## Table of mean nearest-neighbour distances for crystals that contain tantalum

The table listed the mean nearest-neighbour distances of 11 crystals that contain tantalum, calculated with PBE in SIESTA 5.4.2. The mean atomic mass was not a calculated result. It followed directly from the chemical formula.

\begin{tabular}{lrrr}
\hline
crystal & structure & mean atomic mass (u) & mean nearest-neighbour distance (Å) \\
\hline
Ti5TaC6 & C2/m & 41 & 2.17 \\
LiTaO3 & R-3c & 47 & 2.00 \\
TaSbO5 & Amm2 & 55 & 1.96 \\
LuYTa2O8 & P2 & 63 & 1.99 \\
Ta6CN5 & P2/m & 97 & 2.20 \\
TaW2C3 & P-6m2 & 97 & 2.21 \\
TaW3N4 & P-3m1 & 99 & 2.19 \\
Ta2SN & Amm2 & 102 & 2.18 \\
TaS & Pnma & 107 & 2.52 \\
TaGaAs & C2 & 109 & 2.65 \\
TaTl3Se4 & I-43m & 139 & 2.76 \\
\hline
\end{tabular}

TaTl3Se4 showed the largest mean nearest-neighbour distance in the table (2.76 Å), while the smallest mean nearest-neighbour distance, 1.96 Å, was found for TaSbO5. The crystals with the larger mean nearest-neighbour distance generally also had the higher mean atomic mass.

An exception was TaW2C3: its mean nearest-neighbour distance of 2.21 Å was larger than the 2.18 Å of Ta2SN, yet its mean atomic mass, 97 u, was lower than that of Ta2SN, 102 u. Ti5TaC6 and TaW3N4 had nearly the same mean nearest-neighbour distance, 2.17 Å and 2.19 Å, but clearly different values of mean atomic mass, 41 u and 99 u.